## Crystals of space group P-3m1: calculated formation energy, mean nearest-neighbour distance and band gap

Listed below are the formation energy, mean nearest-neighbour distance and band gap of 7 crystals of space group P-3m1. All values were calculated at the PBE+D3(BJ) level, with ABINIT used throughout.

```
crystal  formation energy (eV/atom)  mean nearest-neighbour distance (Å)  band gap (eV)
In2SeS                       -0.531                                 2.60           0.56
MgB2I8                       -0.398                                 2.31           0.81
Ga2SeS                       -0.637                                 2.41           1.21
Al2SeS                       -0.782                                 2.38           1.21
Al4SeS3                      -0.856                                 2.35           1.27
MgB2Br8                      -0.756                                 2.08           2.12
MgB2Cl8                      -1.113                                 1.91           3.47
```

A tendency is observed for the band gap to be smaller where the mean nearest-neighbour distance is larger. Ga2SeS goes against this: its mean nearest-neighbour distance is larger than that of MgB2I8 (2.41 Å against 2.31 Å), yet its band gap is larger (1.21 eV against 0.81 eV).